Results for point defects in crystals that contain tin: change in volume per atom and maximum gap near the Fermi level

Listed are 17 point defects in crystals that contain tin with their change in volume per atom and maximum gap near the Fermi level, each calculated with PBEsol in VASP 6.6.1.

| crystal | crystal structure | defect | change in volume (%) | max. gap near the Fermi level (eV) |
|---|---|---|---|---|
| HfSnO4 | Cmmm | Si-doped, cell of 24 atoms | -4.677 | 2.302 |
| GeSnO4 | P-42_1m | Ga-doped, cell of 24 atoms | -1.935 | 1.319 |
| Ag2SnPbSe4 | I-4 | In-doped, cell of 32 atoms | -0.712 | 0.329 |
| Si7SnC8 | Cm | N-doped, cell of 32 atoms | -0.461 | 0.885 |
| Cd2GeSnO6 | R3 | Al-doped, cell of 40 atoms | 0.014 | 1.047 |
| Ge3Sn3N8 | Imm2 | Ga-doped, cell of 28 atoms | 0.544 | 0.864 |
| Cs2SnI6 | Fm-3m | Bi-doped, cell of 36 atoms | 0.573 | 1.339 |
| Zn2GeSnO6 | R3 | Ga-doped, cell of 40 atoms | 0.646 | 1.483 |
| Ba3Hf2SnO9 | P4/mmm | 5.56% N | 0.669 | 2.066 |
| Si2SnO6 | C2 | In-doped, cell of 36 atoms | 1.266 | 3.183 |
| RbSn2P3O12 | R-3 | In-doped, cell of 36 atoms | 2.100 | 3.490 |
| CdCu2SnTe4 | I-42m | Mg-doped, cell of 32 atoms | 2.567 | 0.386 |
| BaSnO2 | P4mm | 25% In | 2.759 | 0.537 |
| SiGe4SnN8 | Pm | 6.25% S | 4.533 | 1.458 |
| Si3SnO8 | Cmmm | As-doped, cell of 48 atoms | 5.221 | 1.476 |
| SnO2 | rutile | 6.25% Ge | 8.249 | 0.517 |
| Si4GeSnN8 | Pm | 12.5% S | 13.956 | 0.890 |

The change in volume per atom of Si4GeSnN8 with 12.5% S, 13.956 %, is the largest in the table, and that of Si-doped HfSnO4, -4.677 %, is the smallest. No evident pattern links the change in volume per atom to the maximum gap near the Fermi level among these crystals. Among the crystals, 3 contain nitrogen. Their mean change in volume per atom is 6.344 %, that of the others 1.163 %.